### Table of volume per atom and band gap for crystals of space group R-3

PBEsol calculations in GPAW gave the volume per atom and band gap listed here for 9 crystals of space group R-3. The mean atomic mass was derived from the formula alone.

```
crystal      volume per atom (Å³)  mean atomic mass (u)  band gap (eV)
La4ZrHf2O12                  13.5                    63           4.07
Ta3Se8                       23.3                   107           0.00
TiFeO3                       10.2                    30           0.00
Li6WO6                       10.0                    25           3.32
NiF3                         10.6                    29           0.27
Li2NbOsS6                    17.2                    49           0.00
TiTaAl10                     16.0                    42           0.00
Ca3MgTe8                     32.9                    97           1.58
Zr2Te3                       27.1                   113           0.00
```

At the top of the range in volume per atom stood Ca3MgTe8 with 32.9 Å³, and at the bottom Li6WO6 with 10.0 Å³. A tendency showed between mean atomic mass and volume per atom: the two mostly rose together. Against this tendency, La4ZrHf2O12 had a higher mean atomic mass than Li2NbOsS6 (63 u and 49 u) but a smaller volume per atom (13.5 Å³ and 17.2 Å³).